### Table: change in volume per atom, density of states near the Fermi level and substitution energy for point defects in crystals that contain sodium

We look at 6 point defects in crystals that contain sodium in this table. The columns hold the change in volume per atom, density of states near the Fermi level and substitution energy. Every value was calculated with VASP using PBEsol.

```
crystal  crystal structure                      defect  change in volume (%)  DOS within 0.4 eV of the Fermi level (states/eV per atom)  substitution energy (eV)
NaGa4               I4/mmm   W-doped, cell of 25 atoms                  1.68                                                       0.32                      3.20
NaZnSb              P4/nmm  Ga-doped, cell of 24 atoms                  1.61                                                       0.12                      0.16
Na2BrN               P-6m2   C-doped, cell of 32 atoms                  1.03                                                       0.27                      0.10
NaZrAl4                 Pm  Zn-doped, cell of 24 atoms                 -0.54                                                       0.47                      0.21
NaMg4Sc              F-43m  Hf-doped, cell of 24 atoms                 -1.42                                                       0.80                      1.26
NaSn5              P-42_1m   W-doped, cell of 24 atoms                 -2.69                                                       0.41                      4.34
```

Start with the extremes. W-doped NaGa4 has the largest change in volume per atom in the table, at 1.68 %. W-doped NaSn5 has the smallest, at -2.69 %. A rough rule holds in this set. A larger change in volume per atom tends to come with a lower density of states near the Fermi level. Treat it as a tendency only. The trend does not hold for every pair. Compare W-doped NaGa4 with Ga-doped NaZnSb. The change in volume per atom of W-doped NaGa4 is 1.68 %, that of Ga-doped NaZnSb is 1.61 %. But the density of states near the Fermi level of W-doped NaGa4 is higher, at 0.32 states/eV per atom against 0.12 states/eV per atom.

The defects are neutral. Their energies are for atoms exchanged with the pure elements.